This entry lists 13 crystals that contain tellurium together with their minimum direct gaps, which I obtained from HSE06@PBE calculations in GPAW. The crystal structures were relaxed beforehand with PBEsol, not with the method used here. The mean atomic mass is not a result of the calculations. It follows directly from the formula.

| crystal | structure | mean atomic mass (u) | minimum direct gap (eV) |
|---|---|---|---|
| Na2TeO3 | Pma2 | 37 | 4.4 |
| TeO3 | R-3c | 44 | 2.7 |
| Be4TeSe3 | P-43m | 50 | 2.8 |
| Sr2CdTeO6 | C2/m | 51 | 3.4 |
| NaLiTe | Pnma | 53 | 3.2 |
| Na5AgTe3 | P-62m | 67 | 1.4 |
| Ge3TeSeS | I4mm | 76 | 0.6 |
| Be3CdTe4 | P-43m | 81 | 2.5 |
| MgZn2Te3 | I-4m2 | 90 | 2.4 |
| Zn4Te3Se | Pmm2 | 90 | 2.0 |
| InAgTeS | I2_12_12_1 | 96 | 1.0 |
| ZnCd6Te6S | Cm | 110 | 1.4 |
| Pb7Te2S5 | C2/m | 133 | 0.6 |

Crystals with a higher mean atomic mass mostly have a smaller minimum direct gap, though not without exceptions. An exception I find is ZnCd6Te6S, whose mean atomic mass (110 u) is higher than that of Ge3TeSeS (76 u) while its minimum direct gap (1.4 eV) is larger than that of Ge3TeSeS (0.6 eV). Another case that does not fit is MgZn2Te3 compared with Na5AgTe3. The mean atomic mass of MgZn2Te3 is higher (90 u for MgZn2Te3, 67 u for Na5AgTe3), while its minimum direct gap is larger (2.4 eV for MgZn2Te3, 1.4 eV for Na5AgTe3). I get a mean minimum direct gap of 0.9 eV for the 4 crystals that contain sulfur and 2.8 eV for the remaining ones.